## Point defects in crystals that contain oxygen: maximum atomic spin moment and gap between filled and empty levels

The maximum atomic spin moment and gap between filled and empty levels in this table came from PBE0 calculations run in VASP, one for each of the 12 point defects in crystals that contain oxygen. All the crystal structures had been relaxed beforehand with r2SCAN, and those were the structures the calculations used.

| crystal | crystal structure | defect | max. spin moment of an atom (μB) | gap between filled and empty levels (eV) |
|---|---|---|---|---|
| InBO3 | R-3c | N-doped, cell of 40 atoms | 0.60 | 4.02 |
| Sc2SiGeO7 | Cm | 14.3% N | 0.58 | 3.35 |
| MgZrTiO5 | Amm2 | 10% N | 0.56 | 2.78 |
| LaYO3 | P2/m | La vacancy, cell of 29 atoms | 0.43 | 2.68 |
| Ba6Ni5O15 | R32 | Au-doped, cell of 26 atoms | 1.69 | 2.40 |
| BPO4 | I-4 | Ge-doped, cell of 30 atoms | 0.33 | 2.36 |
| LaFe2BiO6 | R3 | Pb-doped, cell of 30 atoms | 4.13 | 1.84 |
| La5YO9 | Cm | La vacancy (site 1 of 5), cell of 44 atoms | 0.70 | 1.60 |
| MgSiO3 | R3c | Mg vacancy, cell of 39 atoms | 0.31 | 0.99 |
| Sc3Al3WO12 | R3 | O interstitial, cell of 39 atoms | 0.81 | 0.00 |
| Mg5ZnO6 | C2/m | Mg vacancy (site 1 of 3), cell of 23 atoms | 0.33 | 0.00 |
| BaZrO3 | I4/mcm | 16.7% N | 0.61 | 0.00 |

The gaps between filled and empty levels and maximum atomic spin moments in the table did not line up in any clear way.